# Computed formation energy and net spin moment per atom in crystals that contain oxygen

This table gives calculated values of the formation energy and net spin moment per atom for 8 crystals that contain oxygen. The calculations used PBEsol as implemented in Quantum ESPRESSO 7.5.

| crystal | formation energy (eV/atom) | net moment per atom (μB) |
|---|---|---|
| ZnCoPb2O4 (P4/mmm) | -0.8882 | 0.3 |
| MgFeO2 (P4/mmm) | -1.6589 | 0.7 |
| Sr2FeBiO6 (Fm-3m) | -1.9096 | 0.3 |
| Ba2Fe2S2OF2 (I4/mmm) | -2.0511 | 0.9 |
| NbV2MoO6 (R3) | -2.1861 | 0.3 |
| BaAl2RuO6 (P2_1/m) | -2.1867 | 0.2 |
| Ba2TaRuO6 (P4/mmm) | -2.5350 | 0.1 |
| SrCaTiRuO6 (Pmmm) | -2.5655 | 0.0 |

The formation energy ranges from -2.5655 eV/atom for SrCaTiRuO6 to -0.8882 eV/atom for ZnCoPb2O4. There is a tendency for a larger net spin moment per atom to go with a higher formation energy. The trend does not hold everywhere. Compared with ZnCoPb2O4, Ba2Fe2S2OF2 has a larger net spin moment per atom (0.9 μB against 0.3 μB), but its formation energy is lower (-2.0511 eV/atom against -0.8882 eV/atom). The 3 crystals that contain ruthenium have a mean formation energy of -2.4291 eV/atom, compared with -1.7388 eV/atom for the others.

Whether every one of these crystals can actually be made is not something these calculations reveal. Some are known only on paper.